# Calculated mean nearest-neighbour distance and surface energy of films with (10-10) faces

The table lists 19 films with (10-10) faces with their mean nearest-neighbour distance and surface energy, all calculated with PET-OMat-S in UPET 0.3.1.

| crystal | crystal structure | film | mean nearest-neighbour distance (Å) | surface energy (J/m²) |
|---|---|---|---|---|
| Zn5Au(10-10) | P-62m | 4.1 Å | 2.6397 | 0.8 |
| MgTe(10-10) | NiAs type | 11.0 Å | 2.9405 | 0.4 |
| Sr(10-10) | hcp | 7.2 Å | 4.1451 | 0.3 |
| InP(10-10) | wurtzite | 3.6 Å | 2.5224 | 0.4 |
| CdTe(10-10) | wurtzite | 15.8 Å | 2.8302 | 0.2 |
| Mg2CdO3(10-10) | P-3m1 | 5.4 Å | 1.9760 | 2.0 |
| GaSb(10-10) | wurtzite | 11.2 Å | 2.6622 | 0.4 |
| CaLiAs(10-10) | P-62m | 18.6 Å | 2.7991 | 0.9 |
| ZnS(10-10) | P6_3mc | 4.4 Å | 2.2021 | 0.7 |
| CoAg(10-10) | R-3m | 6.2 Å | 2.5243 | 1.0 |
| NiPd(10-10) | R-3m | 6.2 Å | 2.4963 | 1.7 |
| InAg3(10-10) | P-3m1 | 5.2 Å | 2.8541 | 0.5 |
| Pd6Si2Ge(10-10) | P-62m | 5.7 Å | 2.4121 | 1.4 |
| FeGe(10-10) | P6/mmm | 10.0 Å | 2.4276 | 1.5 |
| MnAl2Si(10-10) | P6_3/mmc | 3.4 Å | 2.2457 | 1.9 |
| ScVC2(10-10) | R-3m | 3.5 Å | 1.9208 | 2.0 |
| LiC6(10-10) | P6/mmm | 7.5 Å | 1.4958 | 3.8 |
| ZrN(10-10) | NiAs type | 11.1 Å | 2.2553 | 1.5 |
| ZrOs2(10-10) | P6_3/mmc | 13.4 Å | 2.6803 | 2.5 |

No crystal here has a surface energy above that of LiC6(10-10), which is 3.8 J/m², and none has one below that of CdTe(10-10), which is 0.2 J/m². Sorting by mean nearest-neighbour distance roughly sorts by surface energy as well, but in the opposite direction. Compare ZrOs2(10-10) and ZnS(10-10): the mean nearest-neighbour distance is 2.6803 Å for ZrOs2(10-10) and 2.2021 Å for ZnS(10-10), while the surface energy is 2.5 J/m² and 0.7 J/m². So here the larger mean nearest-neighbour distance goes with the higher surface energy.